This table covers density and volume per atom for 14 crystals of space group Cm. The numbers come from calculations. They were run in the unnamed code with rVV10.

```
crystal        density (g/cm³)  volume per atom (Å³)
In2TeSe                   5.32                34.030
Bi3SbTe2Se4               6.96                31.473
Sn3Pb3Te3SeS2             6.70                31.075
HfVPd3Te10                7.41                27.264
NbMoTe4                   7.15                27.056
Sc2TeSeS                  4.33                25.226
Sc4Te2SeS3                4.11                24.681
WTeSe                     8.99                24.042
W2TeSe3                   8.91                22.740
HfVPd3Se10                6.68                22.193
W4Te3S5                   8.17                21.654
AlInSbN                   5.43                21.222
HfVPd3S10                 4.91                19.590
TaMoS4                    5.86                19.145
```

In2TeSe has the largest volume per atom in the table, at 34.030 Å³. TaMoS4 has the smallest, at 19.145 Å³. The volume per atom and the density show no clear relation in this table. Density in g/cm³ equals 1.6605 times the mean atomic mass over the volume per atom. The mass is in u. The volume is in Å³. 10 of the crystals contain tellurium. Their mean volume per atom is 26.924 Å³. For the others it is 20.538 Å³.